Below you'll find the volume per atom, maximum zone-centre phonon frequency without LO shift, band gap and transverse speed of sound of 16 crystals that contain arsenic. Everything was calculated in VASP at the PBEsol level.

| crystal | volume per atom (Å³) | max. phonon at Γ, no LO shift (cm⁻¹) | band gap (eV) | transverse speed of sound (km/s) |
|---|---|---|---|---|
| YAsO4 (I4_1/amd) | 13.095 | 863.1 | 3.79 | 3.43 |
| ScAsO4 (I4_1/amd) | 11.605 | 883.7 | 3.63 | 4.05 |
| BaCa2AsP (P4mm) | 35.305 | 322.0 | 1.63 | 1.72 |
| CaMgAsBr (Pmm2) | 31.651 | 338.3 | 0.99 | 1.28 |
| Ga2Sb2As3P (Pm) | 25.614 | 368.5 | 0.66 | 1.88 |
| B3SbAsP (Cm) | 14.163 | 762.5 | 0.56 | 4.84 |
| AlB2AsP2 (I-4m2) | 14.984 | 693.2 | 0.44 | 5.07 |
| Na3AsSe4 (I-43m) | 24.213 | 279.1 | 0.38 | 1.34 |
| Ga4SbAs3 (I-42m) | 24.065 | 257.2 | 0.17 | 2.70 |
| WSiAs (P4/nmm) | 15.229 | 453.3 | 0.00 | 2.85 |
| AlIn2As3 (P-3m1) | 21.126 | 228.2 | 0.00 | 1.97 |
| InAs (zinc blende) | 28.251 | 209.0 | 0.00 | 2.18 |
| NbSiAs (P4/nmm) | 15.849 | 427.6 | 0.00 | 3.85 |
| Ga4Sb2AsP (I-42m) | 24.824 | 322.4 | 0.00 | 2.65 |
| TiAs (NiAs type) | 17.124 | 281.8 | 0.00 | 3.40 |
| In2SbAs (Pmn2_1) | 31.340 | 210.2 | 0.00 | 2.01 |

Crystals with a larger volume per atom mostly have a lower transverse speed of sound. It doesn't hold for In2SbAs compared with Na3AsSe4. Its volume per atom is larger (31.340 Å³ against 24.213 Å³), yet its transverse speed of sound, at 2.01 km/s, is higher than that of Na3AsSe4, at 1.34 km/s. Of all the crystals listed, AlB2AsP2 comes out with the highest transverse speed of sound, 5.07 km/s, while CaMgAsBr has the lowest, 1.28 km/s.

Band gaps calculated with PBEsol are usually smaller than measured ones.